## Platinum vacancies: calculated maximum shift of a host atom, outward shift of the neighbours and defect formation energy

Collected here are the maximum shift of a host atom, outward shift of the neighbours and defect formation energy of 11 platinum vacancies. None of the values is taken from experiment, since each was obtained in a PET-OMat-S calculation with UPET.

\begin{tabular}{lrrrrr}
\hline
crystal & crystal structure & defect & max. shift of a host atom (Å) & mean outward shift of neighbours (Å) & defect formation energy (eV) \\
\hline
Pt2Ge & P-62m & Pt vacancy (10-fold site), cell of 26 atoms & 0.351 & -0.138 & -0.18 \\
AlCuPt2 & P4/mmm & Pt vacancy, cell of 31 atoms & 0.067 & -0.051 & 1.97 \\
Ni2Pt2Si3Ge & Pm & Pt vacancy (site 2 of 2), cell of 31 atoms & 0.201 & -0.073 & 1.93 \\
Mn5Pt2Re & P4/mmm & Pt vacancy (next to 12 Mn), cell of 31 atoms & 0.054 & -0.044 & 3.27 \\
Zn2Pt & antifluorite & Pt vacancy, cell of 23 atoms & 0.007 & 0.006 & 0.65 \\
MnFeNiPt & P4mm & Pt vacancy, cell of 31 atoms & 0.065 & -0.049 & 2.29 \\
PtIr7 & Cmmm & Pt vacancy, cell of 31 atoms & 0.069 & -0.059 & 1.65 \\
ScPtSb & half-Heusler & Pt vacancy, cell of 23 atoms & 0.124 & -0.088 & 2.23 \\
YPtBi & half-Heusler & Pt vacancy, cell of 23 atoms & 0.076 & -0.061 & 1.70 \\
Al3Pt2 & P-3m1 & Pt vacancy, cell of 29 atoms & 0.091 & -0.009 & 0.57 \\
AlPtMo6 & Pm-3 & Pt vacancy, cell of 31 atoms & 0.046 & -0.046 & 3.87 \\
\hline
\end{tabular}

Crystals with a larger maximum shift of a host atom tend to have a smaller outward shift of the neighbours, although the trend is not strict. One pair that departs from this trend is the Pt vacancy in Al3Pt2 and the Pt vacancy in AlCuPt2. Although the maximum shift of a host atom of the Pt vacancy in Al3Pt2 is larger (0.091 Å compared with 0.067 Å), its outward shift of the neighbours of -0.009 Å is larger than the -0.051 Å found for the Pt vacancy in AlCuPt2. The outward shift of the neighbours spans a range from -0.138 Å for the Pt vacancy in Pt2Ge up to 0.006 Å for the Pt vacancy in Zn2Pt. The defect energies are for neutral defects, with atoms exchanged against the pure elements.